This memo collects calculated density and mean nearest-neighbour distance for 9 crystals that contain tellurium. The calculations were run with r2SCAN in VASP. No calculation was needed for the mean atomic mass, since it follows from the formula.

```
crystal	mean atomic mass (u)	density (g/cm³)	mean nearest-neighbour distance (Å)
ZnPb2Te3 (I4/mmm)	144	7.529	2.8846
GePb3Te4 (R3m)	151	7.320	2.9930
BiSbTe3 (C2/m)	143	6.730	2.9335
Sr2PtTeO6 (C2/m)	59	6.123	2.0548
Cr2FeTe4 (spinel)	96	6.103	2.6521
ZnCuTeS (R3m)	72	5.411	2.3530
Li3SbTe4 (Cmmm)	82	5.266	2.9853
Li2GaPTe (P4/mmm)	48	4.010	2.5745
K2TeCl6 (P2_1/c)	46	2.591	2.6917
```

Of the crystals in the table, ZnPb2Te3 has the highest density, at 7.529 g/cm³, and K2TeCl6 has the lowest, at 2.591 g/cm³. In most cases, a higher density goes together with a higher mean atomic mass. Comparing Sr2PtTeO6 with Li3SbTe4 shows an exception. The density of Sr2PtTeO6 is higher (6.123 g/cm³ against 5.266 g/cm³), while its mean atomic mass is lower (59 u against 82 u). Although the atoms of Li3SbTe4 are heavier than those of Sr2PtTeO6, Li3SbTe4 is the less dense crystal. Density is the mean atomic mass over the volume per atom, and the volume per atom of Li3SbTe4 (25.74 Å³) is enough above that of Sr2PtTeO6 (16.11 Å³) to account for the difference.